## Volume per atom and degree of spin polarisation near the Fermi level of crystals of three elements

Here the volume per atom and degree of spin polarisation near the Fermi level of 18 crystals of three elements are shown. Each value was calculated in the unnamed plane-wave code, with rVV10 as the method.

| crystal | structure | volume per atom (Å³) | degree of spin polarisation (%) |
|---|---|---|---|
| Al2CoAg | P4/mmm | 14.264 | 13 |
| VCrS4 | P-6m2 | 17.253 | 35 |
| CrPS3 | C2/m | 19.364 | 17 |
| ReMoSe4 | P-6m2 | 21.314 | 30 |
| ReSn2S6 | P-3m1 | 21.827 | 52 |
| RuPBr | P-6m2 | 22.044 | 21 |
| Ga2Fe2Se5 | P-3m1 | 22.410 | 62 |
| MnPSe3 | C2/m | 23.969 | 31 |
| ReTeSe | P-3m1 | 24.193 | 28 |
| Zr2MoSe6 | C2/m | 24.244 | 25 |
| CrCuBr4 | P2/m | 24.834 | 87 |
| V2Ge2Te5 | P-3m1 | 27.185 | 95 |
| VPtTe4 | P2/m | 27.214 | 47 |
| TiVTe4 | P2/m | 27.241 | 55 |
| Ga2Fe2Te5 | P-3m1 | 27.657 | 66 |
| Cr2Pb2Te5 | P-3m1 | 29.790 | 63 |
| Mn2Pb2Te5 | P-3m1 | 30.003 | 69 |
| V2Pb2Te5 | P-3m1 | 30.401 | 91 |

When the crystals are compared in pairs, the one with the higher degree of spin polarisation near the Fermi level usually also has the larger volume per atom. Not all crystals follow the trend, as ReSn2S6 and Zr2MoSe6 show. The degree of spin polarisation near the Fermi level is higher for ReSn2S6 (52 % versus 25 %), but the volume per atom of ReSn2S6, 21.827 Å³, is smaller than that of Zr2MoSe6, 24.244 Å³. If Ga2Fe2Se5 is compared with Cr2Pb2Te5, almost equal values of degree of spin polarisation near the Fermi level are found, 62 % and 63 %. The volume per atom is clearly different, though: 22.410 Å³ and 29.790 Å³. The 3 crystals that contain phosphorus have a mean degree of spin polarisation near the Fermi level of 23 %. For the others, a mean of 55 % is found. The degree of spin polarisation near the Fermi level ranges from 13 % for Al2CoAg to 95 % for V2Ge2Te5.